### Results for crystals of space group Pm: band gaps

The table lists 16 crystals of space group Pm with their band gaps. We calculated these values with HSE06@PBE, using GPAW. Before computing these properties, we relaxed each structure with PBEsol. Unlike the other columns, the mean atomic mass comes from the formula.

```
crystal,band gap (eV),mean atomic mass (u)
Cd3HgTe4,1.1,131.0
Zr3HfSe8,1.4,90.3
Y2Tl2S3O,1.9,87.3
Na2Sb2TeSe3,1.2,81.8
Ge6Te2Se3S,0.5,80.0
Ga5InSb3P3,0.8,76.8
Ag6MoGeS8,1.5,67.0
BaCaHf2O6,5.3,63.0
Zr3HfS8,2.0,59.1
MgIn2SnN4,1.0,53.6
SiGeSn4N8,2.1,49.1
Zr3HfO8,6.2,48.3
Ba2SeSO6,5.2,48.2
MgZnSn2O6,2.1,42.3
ZrSiGeSnO8,3.7,36.6
ZrZnAl2N4,3.7,33.3
```

We observe an inverse trend between the mean atomic mass and the band gap. Exceptions may occur. An exception appears for Y2Tl2S3O and MgIn2SnN4. Their mean atomic masses are 87.3 u and 53.6 u, so the mean atomic mass of Y2Tl2S3O is higher. Their band gaps are 1.9 eV and 1.0 eV, so the band gap of Y2Tl2S3O is larger. Zr3HfO8 has the largest band gap in the table, at 6.2 eV. Ge6Te2Se3S has the smallest, at 0.5 eV.